This table holds calculated electron affinity and band gap for 7 sheets that contain selenium. The method is PBE+rVV10L, the program VASP. Before these calculations, all structures had been relaxed with PBE+D3(BJ).

```
crystal                           form  electron affinity (eV)  band gap (eV)
PtSeS                         2 layers                    4.69           0.46
PtSnSe4                       2 layers                    4.84           0.53
PtSe2    parallel, Se over a deeper Se                    4.63           0.20
SnSe2                     single layer                    5.23           0.75
As2Se3                        4 layers                    4.51           0.61
GaInSe2                       2 layers                    4.41           1.16
HfSeS                         4 layers                    5.13           0.57
```

The electron affinity does not follow the band gap in any clear way here. The band gap is largest for GaInSe2 and smallest for PtSe2, at 1.16 eV and 0.20 eV.